## Worked example: volumes per atom of crystals of space group P3m1

This exercise uses 14 crystals of space group P3m1. Their volumes per atom come from calculations with r2SCAN in VASP. The mean atomic mass does not come from the calculations. It is found from the formula alone.

| crystal | mean atomic mass (u) | volume per atom (Å³) |
|---|---|---|
| Al6PN5 | 22 | 11.7 |
| InAg4Au2Sn | 132 | 19.2 |
| ZrNb3Al2C2 | 56 | 15.1 |
| LaAlInN3 | 54 | 12.9 |
| TiTaNb2N4 | 59 | 10.4 |
| HgPbTeSe | 154 | 37.2 |
| Ni2Cu3Au4Sn3 | 121 | 16.9 |
| NbMo3C2N2 | 54 | 10.5 |
| Ge3Sn2C7 | 45 | 12.8 |
| Ga2InBN4 | 40 | 11.1 |
| GaB2AsN2 | 32 | 10.4 |
| Cd3HgSe2S2 | 95 | 27.3 |
| Sc2GaB3Sb6 | 77 | 23.1 |
| CdSnSb2 | 119 | 35.3 |

As a rule, the mean atomic mass is higher in the crystals whose volume per atom is larger. The rule is not strict. Not every pair follows the trend. Take Ge3Sn2C7 and TiTaNb2N4, with a volume per atom of 12.8 Å³ and 10.4 Å³. The mean atomic mass values are 45 u and 59 u. So the mean atomic mass of Ge3Sn2C7 is lower, against the trend.